The table below lists 16 crystals of space group Pm-3m with their bulk modulus, mean nearest-neighbour distance and formation energy, all of them calculated with PBEsol in VASP 6.6.1.

| crystal | bulk modulus (GPa) | mean nearest-neighbour distance (Å) | formation energy (eV/atom) |
|---|---|---|---|
| Mg8Ge3Sn | 51 | 2.7841 | −0.2567 |
| Ag4I3Br | 48 | 2.9573 | −0.3185 |
| Sc3InB | 82 | 2.5111 | −0.4134 |
| Pb4TeS3 | 56 | 3.0287 | −0.4275 |
| Mn3GaN | 262 | 2.0195 | −0.4341 |
| CoNi3Si8 | 166 | 2.3079 | −0.5173 |
| Ta3VC4 | 337 | 2.1919 | −0.6029 |
| SrSn3Te4 | 45 | 3.1921 | −0.6201 |
| Sc4Bi3Sb | 66 | 2.9550 | −0.7887 |
| Cd3CoO4 | 156 | 2.3046 | −0.8166 |
| Sc4BiSb3 | 70 | 2.9217 | −0.9112 |
| La4Sb3P | 62 | 3.1723 | −1.2675 |
| Li4I3Br | 24 | 2.9003 | −1.4339 |
| K3AgCl4 | 24 | 3.0112 | −1.5255 |
| CsRb3Br4 | 14 | 3.4769 | −1.8612 |
| CaCd3F8 | 104 | 2.3403 | −2.6204 |

On the whole, the higher the bulk modulus, the smaller the mean nearest-neighbour distance, as a rule rather than without fail. The tendency does not hold for every pair. La4Sb3P has the higher bulk modulus (62 GPa against 24 GPa for Li4I3Br), yet its mean nearest-neighbour distance of 3.1723 Å is larger than that of Li4I3Br, at 2.9003 Å. If you run down the column, CsRb3Br4 has the largest mean nearest-neighbour distance at 3.4769 Å, and Mn3GaN has the smallest at 2.0195 Å.